For 11 films with (11-20) faces we calculated the mean nearest-neighbour distance and density of states near the Fermi level with PBE, using the unnamed code, and the results are collected in the following table.

| crystal | crystal structure | film | mean nearest-neighbour distance (Å) | DOS within 0.2 eV of the Fermi level (states/eV per atom) |
|---|---|---|---|---|
| Co2NiPt3(11-20) | – | 8 Å, Ni at the surface | 2.567 | 1.37 |
| ZrHf(11-20) | WC type | 16.1 Å | 3.088 | 0.92 |
| NbN(11-20) | NiAs type | 4.5 Å | 2.036 | 0.77 |
| AlNi(11-20) | – | 8 Å, Al at the surface | 2.455 | 0.59 |
| MoC(11-20) | WC type | 5.8 Å | 2.091 | 0.58 |
| TaW2MoN4(11-20) | P3m1 | 5.8 Å | 2.072 | 0.55 |
| Ta3Nb2N5(11-20) | – | 7 Å, Nb at the surface | 2.154 | 0.53 |
| InCu2Sb(11-20) | P-6m2 | 12.6 Å | 2.608 | 0.39 |
| Ge2PbC(11-20) | P-6m2 | 5.9 Å | 2.141 | 0.38 |
| Bi(11-20) | R-3m | 4.6 Å | 3.072 | 0.34 |
| Ag2F(11-20) | CdI2 type | 4.6 Å | 2.442 | 0.24 |

We see no clear link between the mean nearest-neighbour distance and the density of states near the Fermi level among these crystals. Of the crystals in the table, Co2NiPt3(11-20) has the highest density of states near the Fermi level, at 1.37 states/eV per atom, and Ag2F(11-20) has the lowest density of states near the Fermi level, at 0.24 states/eV per atom. Co2NiPt3(11-20) (2.567 Å) and InCu2Sb(11-20) (2.608 Å) match closely in mean nearest-neighbour distance. In density of states near the Fermi level they are clearly apart, with 1.37 states/eV per atom and 0.39 states/eV per atom.